## Computed c-axis phonon-limited resistivity at 300 K and maximum zone-centre phonon frequency without LO shift for a set of crystals of space group P-3m1 that contain carbon

The table below gives the c-axis phonon-limited resistivity at 300 K and maximum zone-centre phonon frequency without LO shift for 9 crystals of space group P-3m1 that contain carbon. All values were obtained from PBEsol calculations carried out in the unnamed plane-wave code.

```
crystal,c-axis phonon-limited resistivity at 300 K (μΩ cm),"max. phonon at Γ, no LO shift (cm⁻¹)"
Zr3C2N,15.88,628
Hf2TiCN2,21.15,643
Hf3C2N,13.56,658
ZrTa2C3,16.28,662
TaMoC2,40.92,667
Hf2TiC2N,16.71,668
HfV2C3,56.28,679
HfTi2C3,12.99,692
Ti3C2N,15.18,697
```

The highest c-axis phonon-limited resistivity at 300 K in the table belongs to HfV2C3 (56.28 μΩ cm) and the lowest c-axis phonon-limited resistivity at 300 K to HfTi2C3 (12.99 μΩ cm). The c-axis phonon-limited resistivity at 300 K does not follow the maximum zone-centre phonon frequency without LO shift in any clear way across the table. The maximum zone-centre phonon frequency without LO shift of TaMoC2 (667 cm⁻¹) is close to that of Hf2TiC2N (668 cm⁻¹), while the c-axis phonon-limited resistivity at 300 K of TaMoC2 (40.92 μΩ cm) departs clearly from that of Hf2TiC2N (16.71 μΩ cm). Separating the 5 crystals that contain nitrogen from the rest gives mean values of the c-axis phonon-limited resistivity at 300 K of 16.50 μΩ cm and 31.62 μΩ cm, respectively. Along the series Ti3C2N 15.18 μΩ cm, Zr3C2N 15.88 μΩ cm, Hf3C2N 13.56 μΩ cm, in which a single element is replaced by the next member down its group, the c-axis phonon-limited resistivity at 300 K does not change monotonically.